## Density, volume per atom and minimum optical phonon frequency for a set of crystals of three elements

The following table contains the density, volume per atom and minimum optical phonon frequency of 16 crystals of three elements. All values are calculated, using PBE+D3 in GPAW.

\begin{tabular}{lrrr}
\hline
crystal & density (g/cm³) & volume per atom (Å³) & min. optical phonon at Γ (cm⁻¹) \\
\hline
Ga4Te3S (P3m1) & 5.0 & 28.8 & 17 \\
HgCdTe2 (P-4m2) & 6.8 & 34.7 & 19 \\
Al4Se3S (P3m1) & 3.2 & 24.3 & 22 \\
ZnCdTe2 (P3m1) & 5.7 & 31.3 & 30 \\
Cd2SeS (P3m1) & 5.2 & 26.7 & 35 \\
ZnCdSe2 (P3m1) & 5.5 & 25.4 & 38 \\
In2AsP (P3m1) & 5.1 & 27.2 & 42 \\
In2SbP (P-4m2) & 5.3 & 30.2 & 47 \\
In2AsP (P-4m2) & 5.1 & 27.2 & 54 \\
SiGeSn2 (P-4m2) & 4.9 & 28.5 & 58 \\
Ga2AsP (P3m1) & 4.6 & 22.2 & 62 \\
Li2CdPb (Heusler) & 7.1 & 19.4 & 68 \\
CdZnS2 (P-4m2) & 4.5 & 22.1 & 70 \\
Li2InPb (Heusler) & 6.9 & 20.2 & 71 \\
GeSeS (P3m1) & 4.7 & 21.6 & 137 \\
ZnSiN2 (P3m1) & 4.8 & 10.6 & 160 \\
\hline
\end{tabular}

A larger volume per atom generally goes together with a lower minimum optical phonon frequency in this table. Comparing In2SbP with Al4Se3S gives a counterexample. The volume per atom is larger for In2SbP (30.2 Å³ against 24.3 Å³), while the minimum optical phonon frequency is higher (47 cm⁻¹ against 22 cm⁻¹).

Of the crystals in the table, ZnSiN2 has the highest minimum optical phonon frequency (160 cm⁻¹) and Ga4Te3S the lowest (17 cm⁻¹). The mean minimum optical phonon frequency is 22 cm⁻¹ among the 3 crystals that contain tellurium and 66 cm⁻¹ among those that do not.